The table lists the density, volume per atom and formation energy of 13 crystals that contain gallium, calculated with SevenNet-0 in SevenNet. No calculation enters the mean atomic mass, which follows from the formula.

```
crystal	structure	density (g/cm³)	volume per atom (Å³)	formation energy (eV/atom)	mean atomic mass (u)
AlGaPt10P2	Pmmm	16.24	15.411	-0.5478	150.68
LuGaO3	P6_3/mmc	8.02	12.123	-2.8173	58.54
GaInCdO4	Imma	6.49	13.202	-1.5617	51.56
Cr3GaP	Pm-3m	5.65	15.099	0.1721	51.34
AlGa4N5	Imm2	5.43	11.505	-0.7059	37.59
AlGaO3	R32	5.11	9.410	-2.4405	28.94
AlGaW2S8	Cm	4.97	20.068	-0.5846	60.07
Al2Ga3Sb5	Imm2	4.80	30.173	-0.1604	87.19
AlGa2InAs4	Cm	4.79	25.157	-0.3462	72.62
Sc4AlGaN6	P4/nmm	4.64	10.743	-1.4818	30.05
Ga2PN	R3m	4.57	16.743	-0.1480	46.11
ScGaN2	P3m1	4.47	13.261	-1.0364	35.67
Ga7As2P5	R3m	4.36	21.585	-0.4005	56.63
```

The formation energy ranges from -2.8173 eV/atom for LuGaO3 to 0.1721 eV/atom for Cr3GaP. Crystals with a larger volume per atom mostly have a higher formation energy. Compare Ga7As2P5 and Cr3GaP: the volume per atom is 21.585 Å³ against 15.099 Å³, the formation energy -0.4005 eV/atom against 0.1721 eV/atom, so Ga7As2P5 combines a larger volume per atom with a formation energy that is lower. The formation energy averages -2.2732 eV/atom over the 3 crystals that contain oxygen and -0.5240 eV/atom over all others.